For 7 point defects in crystals that contain chlorine, maximum shift of a host atom and defect formation energy were calculated with PET-MAD-S 1.6 using UPET. The results are given below.

| crystal | crystal structure | defect | max. shift of a host atom (Å) | defect formation energy (eV) |
|---|---|---|---|---|
| Cu3TeS3Cl | Cm | Te vacancy, +0.5% biaxial strain in the (11-20) plane, cell of 31 atoms | 0.45 | 2.07 |
| GaAgSbCl | R3m | Ag vacancy, cell of 27 atoms | 0.27 | -0.35 |
| In2Pd3PCl | R3m | Cl vacancy, cell of 27 atoms | 0.23 | 1.90 |
| Zr2Ge2PCl | P4mm | Cl-on-P antisite, cell of 24 atoms | 0.10 | -0.85 |
| Cs2AgSbCl6 | Fm-3m | Cs vacancy, cell of 29 atoms | 0.10 | 4.07 |
| Rb2WCl6 | Fm-3m | Rb vacancy, cell of 35 atoms | 0.09 | 3.09 |
| Na2Ag2BrCl3 | Pmm2 | Na-on-Ag antisite (next to 6 Cl), +2.4% biaxial strain in the (001) plane, cell of 32 atoms | 0.04 | -2.95 |

In this table, maximum shift of a host atom and defect formation energy appear unrelated. The Cs vacancy in Cs2AgSbCl6 has the highest defect formation energy, at 4.07 eV. The Na-on-Ag antisite in Na2Ag2BrCl3 has the lowest, at -2.95 eV. Conditions: neutral defects, energies relative to the pure elements as the source and sink of atoms.